# Distance to the site's neighbours, substitution energy and change in volume per atom for a set of carbon-doped crystals

We calculated the distance to the site's neighbours, substitution energy and change in volume per atom of 7 carbon-doped crystals with SevenNet-0, using SevenNet. The results are given in the table.

\begin{tabular}{lrrrrr}
\hline
crystal & crystal structure & defect & mean distance to neighbours (Å) & substitution energy (eV) & change in volume (\%) \\
\hline
La2PN & R-3m & C-doped, +1\% biaxial strain in the (0001) plane, cell of 28 atoms & 2.736 & 2.936 & 0.503 \\
InP & I-4m2 & C-doped, −1.5\% biaxial strain in the (001) plane, cell of 32 atoms & 2.237 & 3.334 & -1.606 \\
LiRhB2 & P-6m2 & C-doped, cell of 24 atoms & 1.462 & 0.634 & 1.810 \\
AlGa2PN2 & P3m1 & C-doped, cell of 36 atoms & 1.974 & 1.268 & 0.086 \\
GaAs & wurtzite & C-doped, cell of 36 atoms & 2.078 & 2.896 & -3.080 \\
Si5Ge7N16 & P1 & C-doped, cell of 28 atoms & 1.825 & 2.766 & 1.286 \\
HfTaN2 & P-6m2 & C-doped, cell of 36 atoms & 2.207 & 1.276 & 0.392 \\
\hline
\end{tabular}

There is a tendency for the substitution energy to increase with the distance to the site's neighbours. The tendency does not hold for C-doped La2PN and C-doped InP. Although the distance to the site's neighbours of C-doped La2PN is larger (2.736 Å against 2.237 Å), its substitution energy is lower (2.936 eV against 3.334 eV). The highest substitution energy in the table is that of C-doped InP, 3.334 eV. The lowest is that of C-doped LiRhB2, 0.634 eV. With almost equal distances to the site's neighbours (2.237 Å and 2.207 Å), C-doped InP and C-doped HfTaN2 still differ in substitution energy: 3.334 eV against 1.276 eV.